## Crystals that contain aluminium: volume per atom and elastic constant C11

Calculations with HSE06 in the unnamed plane-wave code provide the volume per atom and elastic constant C11 of 17 crystals that contain aluminium, which are given in the table below.

```
crystal       structure  volume per atom (Å³)  C11 (GPa)
Ta2AlRu3         P4/mmm                  14.8     367.49
HfZn3Al3           R-3m                  18.3     187.72
Mn2Al            I4/mmm                  11.2     384.48
Al4GaCo5         P4/mmm                  11.2     373.04
CaAl2Te4          P-42m                  36.9      37.98
Al4Ni3Ru         P4/mmm                  12.1     284.25
NbAl5Co4         P4/mmm                  12.1     371.74
TiAl5Ir          P4/mmm                  16.1     247.66
AlN         zinc blende                  10.4     307.05
Al2NiAg         Heusler                  13.9     162.59
AlRu3W2          P4/mmm                  14.1     436.76
Al3CuP2Se2        P-4m2                  21.2     142.65
TiAl5Rh          P4/mmm                  15.9     233.72
NbAl             P4/mmm                  16.6     352.27
TiAl5Co          P4/mmm                  15.0     255.17
ZrHfAl4           F-43m                  17.4     270.76
NbAl10W            P312                  15.6     244.92
```

AlRu3W2 shows the highest elastic constant C11 in the table (436.76 GPa), while the lowest belongs to CaAl2Te4 (37.98 GPa). In general, a larger volume per atom goes together with a lower elastic constant C11. Not every pair follows this pattern. For NbAl the volume per atom is 16.6 Å³ and for Al2NiAg it is 13.9 Å³, so NbAl has the larger volume per atom, yet the elastic constant C11 of NbAl, 352.27 GPa, is higher than the 162.59 GPa of Al2NiAg. Of the crystals in the table, 3 contain ruthenium. Their mean elastic constant C11 is 362.83 GPa, and that of the others 255.12 GPa. Al2NiAg (volume per atom 13.9 Å³, elastic constant C11 162.59 GPa) and AlRu3W2 (volume per atom 14.1 Å³, elastic constant C11 436.76 GPa) agree closely in the first property and differ clearly in the second.